The table lists the surface energy, minimum direct gap, electron affinity and ionisation energy of 11 films that contain aluminium. All values were calculated with r2SCAN in VASP 6.6.1.

| crystal | crystal structure | film | surface energy (J/m²) | minimum direct gap (eV) | electron affinity (eV) | ionisation energy (eV) |
|---|---|---|---|---|---|---|
| Al4CO4(110) | Cmc2_1 | 9.6 Å | 2.64 | 0.345 | 3.8 | 4.132 |
| AlGa4Sb5(100) | Imm2 | 6.6 Å | 0.61 | 0.462 | 4.6 | 4.870 |
| Al3As2P(010) | Imm2 | 6.0 Å | 0.94 | 0.785 | 5.0 | 5.773 |
| Al2GaInN4(100) | I-4 | 11.3 Å | 2.86 | 0.799 | 4.4 | 5.049 |
| Al2InPN2(11-20) | P3m1 | 5.2 Å | 1.11 | 1.048 | 4.4 | 5.240 |
| AlInCu2O4(10-10) | P-3m1 | 8.0 Å | 0.68 | 1.280 | 4.2 | 4.851 |
| Al2In2P3N(11-20) | P3m1 | 5.8 Å | 0.85 | 1.374 | 4.2 | 5.559 |
| Al5SbAs2P2(010) | Imm2 | 4.0 Å | 0.68 | 1.647 | 3.5 | 5.122 |
| ScAl2InN4(11-20) | P3m1 | 8.3 Å | 1.51 | 1.815 | 3.1 | 4.879 |
| Al3InBAs5(11-20) | R3m | 3.9 Å | 0.47 | 1.933 | 3.7 | 5.534 |
| Al2GaIn2As5(11-20) | R3m | 4.1 Å | 0.54 | 2.189 | 3.6 | 5.619 |

The data show a tendency for the electron affinity and the minimum direct gap to move in opposite directions. A crystal with a larger electron affinity mostly has a smaller minimum direct gap. A counterexample is found in Al2InPN2(11-20) and Al4CO4(110). With 4.4 eV against 3.8 eV, Al2InPN2(11-20) has the larger electron affinity. With 1.048 eV against 0.345 eV, its minimum direct gap is still larger than that of Al4CO4(110). Of the crystals listed, Al2GaIn2As5(11-20) has the largest minimum direct gap, at 2.189 eV. The smallest minimum direct gap belongs to Al4CO4(110), at 0.345 eV.